## Crystals that contain lithium, calculated volume per atom and density

The table below lists the volume per atom and density of 15 crystals that contain lithium, calculated at the PBE level with VASP 6.6.1. The mean atomic mass is not a calculated result: it follows directly from the chemical formula. With PBE, calculated volumes are generally somewhat too large and the densities correspondingly somewhat too low.

| crystal | structure | volume per atom (Å³) | mean atomic mass (u) | density (g/cm³) |
|---|---|---|---|---|
| LiSm | CsCl type | 27.1 | 78.65 | 4.8 |
| LiBr | NiAs type | 20.8 | 43.42 | 3.5 |
| LiAg3Cl3 | Pm | 20.4 | 62.41 | 5.1 |
| Li5GeF | P4/mmm | 16.7 | 18.05 | 1.8 |
| Li5Ti3 | Im-3m | 16.6 | 22.29 | 2.2 |
| LiW | WC type | 15.8 | 95.39 | 10.0 |
| Li3Ta2O | P-3m1 | 13.6 | 66.45 | 8.1 |
| Li2Be3C2 | P-3m1 | 11.4 | 9.28 | 1.4 |
| LiF2 | Pmn2_1 | 10.7 | 14.98 | 2.3 |
| Li2Al3H9 | P4/mmm | 10.6 | 7.42 | 1.2 |
| Li2AlO2 | R-3m | 10.5 | 14.57 | 2.3 |
| LiSiC | Cmcm | 10.5 | 15.68 | 2.5 |
| LiSi2N2 | Cmmm | 10.1 | 18.22 | 3.0 |
| LiMgB4 | P6/mmm | 9.3 | 12.41 | 2.2 |
| LiF | C2/c | 8.2 | 12.97 | 2.6 |

Crystals whose mean atomic mass is higher mostly show a larger volume per atom as well. LiSi2N2 and Li2Be3C2 are an exception: the mean atomic mass of LiSi2N2 is higher (18.22 u against 9.28 u), but its volume per atom of 10.1 Å³ is smaller than that of Li2Be3C2 (11.4 Å³). At the top of the range for volume per atom is LiSm, with 27.1 Å³. At the bottom is LiF, with 8.2 Å³.